**Results for ionisation energy, electron affinity and band gap of single layers**

For 19 single layers, the ionisation energy, electron affinity and band gap were calculated with HSE06@PBE using GPAW 26.7.0, and the values are given below. Relaxation of the crystal structures was carried out earlier with r2SCAN.

```
crystal,ionisation energy (eV),electron affinity (eV),band gap (eV)
Bi2Sb2Te3Se3,5.474,4.70,0.78
Bi,4.406,3.38,1.03
Tl2Se,4.601,2.97,1.63
PbSe,4.793,2.97,1.82
Tl2S,5.024,3.11,1.92
Pb2SeS,4.808,2.80,2.00
HgGeBr6,7.616,5.13,2.49
Hg3SiPb2Cl18,8.462,5.95,2.51
Al4GaInTe3Se3,5.928,3.42,2.51
Al6TeSe5,5.647,2.96,2.68
Al3Se2S,6.317,3.60,2.72
Mg3SiPb2Cl18,8.929,6.02,2.90
ZnPbCl6,9.024,6.00,3.02
HgBr2,7.807,4.53,3.28
HgCl2,8.645,4.83,3.82
SnO2,9.650,5.26,4.39
TlF,6.612,2.08,4.53
ZnSiCl6,8.559,3.22,5.34
BN,6.630,0.98,5.65
```

The smallest band gap was calculated for Bi2Sb2Te3Se3 and the largest for BN, with values of 0.78 eV and 5.65 eV respectively. A tendency is seen for the ionisation energy to rise with the band gap: a larger band gap mostly goes with a higher ionisation energy. An exception is found in BN and Mg3SiPb2Cl18: the band gap of BN is larger (5.65 eV against 2.90 eV), yet its ionisation energy is lower (6.630 eV against 8.929 eV). Averaged over the 7 crystals that contain selenium, the band gap is 2.02 eV, while the remaining crystals average 3.41 eV.